# Results for point defects in crystals that contain zirconium: change in volume per atom, density of states near the Fermi level and distance to the site's neighbours

This table holds calculated change in volume per atom, density of states near the Fermi level and distance to the site's neighbours for 9 point defects in crystals that contain zirconium. The method was LDA, run in Quantum ESPRESSO 7.5.

```json
[
  {"crystal": "Zr2Ni", "crystal structure": "I4/mcm", "defect": "12.5% Cu, +1.2% biaxial strain in the (001) plane", "change in volume (%)": 0.1, "DOS within 0.4 eV of the Fermi level (states/eV per atom)": 1.07, "mean distance to neighbours (Å)": 2.7009},
  {"crystal": "ZrHfAl", "crystal structure": "Ima2", "defect": "25% W", "change in volume (%)": -4.0, "DOS within 0.4 eV of the Fermi level (states/eV per atom)": 0.77, "mean distance to neighbours (Å)": 3.1372},
  {"crystal": "ZrTiN2", "crystal structure": "R-3m", "defect": "25% Pb", "change in volume (%)": 5.3, "DOS within 0.4 eV of the Fermi level (states/eV per atom)": 0.40, "mean distance to neighbours (Å)": 2.3916},
  {"crystal": "ZrHfTiN3", "crystal structure": "P3m1", "defect": "5.56% F", "change in volume (%)": 1.0, "DOS within 0.4 eV of the Fermi level (states/eV per atom)": 0.35, "mean distance to neighbours (Å)": 2.3868},
  {"crystal": "ZrHf5N6", "crystal structure": "P-6m2", "defect": "16.7% B", "change in volume (%)": 3.2, "DOS within 0.4 eV of the Fermi level (states/eV per atom)": 0.35, "mean distance to neighbours (Å)": 2.3048},
  {"crystal": "ZrHf2Ti2N5", "crystal structure": "I4/mmm", "defect": "20% O", "change in volume (%)": -0.2, "DOS within 0.4 eV of the Fermi level (states/eV per atom)": 0.34, "mean distance to neighbours (Å)": 2.2184},
  {"crystal": "Zr2Hf5N7", "crystal structure": "Immm", "defect": "14.3% O", "change in volume (%)": -0.1, "DOS within 0.4 eV of the Fermi level (states/eV per atom)": 0.31, "mean distance to neighbours (Å)": 2.2744},
  {"crystal": "ZrTa5C6", "crystal structure": "P-3m1", "defect": "16.7% B", "change in volume (%)": 1.4, "DOS within 0.4 eV of the Fermi level (states/eV per atom)": 0.31, "mean distance to neighbours (Å)": 2.2500},
  {"crystal": "ZrHfCN", "crystal structure": "R3m", "defect": "P-doped, cell of 28 atoms", "change in volume (%)": 3.0, "DOS within 0.4 eV of the Fermi level (states/eV per atom)": 0.24, "mean distance to neighbours (Å)": 2.4339}
]
```

The table shows no clear relation between the density of states near the Fermi level and the change in volume per atom.